# Results for crystals of space group Imm2 that contain carbon: volume per atom and density

The volume per atom and density shown here for 9 crystals of space group Imm2 that contain carbon come from r2SCAN calculations run in the unnamed plane-wave code. The mean atomic mass is not a calculated result but follows from the formula.

| crystal | volume per atom (Å³) | density (g/cm³) | mean atomic mass (u) |
|---|---|---|---|
| HfTa2Nb2C5 | 11.41 | 11.4 | 79 |
| HfTi2CN2 | 10.51 | 8.3 | 52 |
| Si7C3 | 13.52 | 2.9 | 23 |
| TiTaNbC3 | 10.85 | 9.1 | 60 |
| Ti2RuCN2 | 9.87 | 6.6 | 39 |
| HfTaWC3 | 11.21 | 14.3 | 97 |
| Ta2CN | 11.10 | 14.5 | 97 |
| TiTaVC3 | 10.10 | 8.7 | 53 |
| TaWC2 | 10.93 | 14.8 | 97 |

Crystals with a higher mean atomic mass mostly have a higher density as well. Density ranges from 2.9 g/cm³ for Si7C3 to 14.8 g/cm³ for TaWC2. Density averages 12.1 g/cm³ among the 6 crystals that contain tantalum and 5.9 g/cm³ among the others.

As with all such calculations, the results say nothing about whether every crystal here can be made, and some are only on paper.